Table: elastic constant C13, minimum optical phonon frequency and elastic constant C11 of crystals that contain fluorine

I've put the elastic constant C13, minimum optical phonon frequency and elastic constant C11 of 8 crystals that contain fluorine into the table below. The figures come from PET-MAD-S 1.6 calculations run in UPET 0.3.1.

```
crystal,structure,C13 (GPa),min. optical phonon at Γ (cm⁻¹),C11 (GPa)
Ba2MgF6,P-3m1,48,-222.5,66.6
CsNaF2,P4/mmm,15,-166.7,50.8
CsRbF2,P4/mmm,12,46.7,42.8
BaScGeF,P4/nmm,34,50.9,93.2
Sr2CdSe2F2,P-4m2,37,60.8,105.8
RbLuF4,R-3m,34,65.0,100.2
Ga2In2N3F3,R3,27,65.9,265.0
Mg2MoAs2F,P-6m2,68,82.7,111.0
```

Of all the crystals here, Mg2MoAs2F has the highest minimum optical phonon frequency (82.7 cm⁻¹) and Ba2MgF6 the lowest (-222.5 cm⁻¹). There is a general tendency for the elastic constant C11 to be higher where the minimum optical phonon frequency is higher. Take CsRbF2 and Ba2MgF6, which do not fit: the minimum optical phonon frequency of CsRbF2 is higher (46.7 cm⁻¹, against -222.5 cm⁻¹ for Ba2MgF6), whilst its elastic constant C11 is lower (42.8 GPa, against 66.6 GPa). RbLuF4 and Ga2In2N3F3 have almost the same minimum optical phonon frequency (65.0 cm⁻¹ and 65.9 cm⁻¹), but their elastic constant C11 differs clearly (100.2 GPa against 265.0 GPa). In the table, a negative phonon frequency stands for an imaginary one, which means the structure isn't stable in this form. Calculations of this kind can't tell us whether all of these crystals can actually be made, and some of them exist only on paper.